All values in the table were calculated with PBE+D3(BJ) in VASP and give the effective hole mass, minimum optical phonon frequency and formation energy of 8 crystals of space group P-3m1.

| crystal | hole mass (mₑ) | min. optical phonon at Γ (cm⁻¹) | formation energy (eV/atom) |
|---|---|---|---|
| Pd3P2S8 | 1.2 | 79.17 | -0.370 |
| NiO2 | 3.4 | 480.62 | -0.695 |
| HfSn2S6 | 0.8 | 20.45 | -0.917 |
| Sc2Zn2S5 | 1.0 | 48.61 | -1.371 |
| Zr2Hf3S10 | 0.6 | 16.47 | -1.682 |
| MgH2O2 | 1.3 | 284.27 | -1.810 |
| CaH2O2 | 1.3 | 249.83 | -1.964 |
| HfZnAl2O6 | 1.7 | 47.70 | -2.690 |

Among these crystals, NiO2 has the highest minimum optical phonon frequency, at 480.62 cm⁻¹, and Zr2Hf3S10 the lowest minimum optical phonon frequency, at 16.47 cm⁻¹. A higher minimum optical phonon frequency mostly goes with a larger effective hole mass. Pd3P2S8 runs against this tendency: its minimum optical phonon frequency is higher than that of HfZnAl2O6 (79.17 cm⁻¹ vs. 47.70 cm⁻¹), but its effective hole mass is smaller (1.2 mₑ vs. 1.7 mₑ). The mean minimum optical phonon frequency is 41.17 cm⁻¹ for the 4 crystals that contain sulfur and 265.61 cm⁻¹ for the others.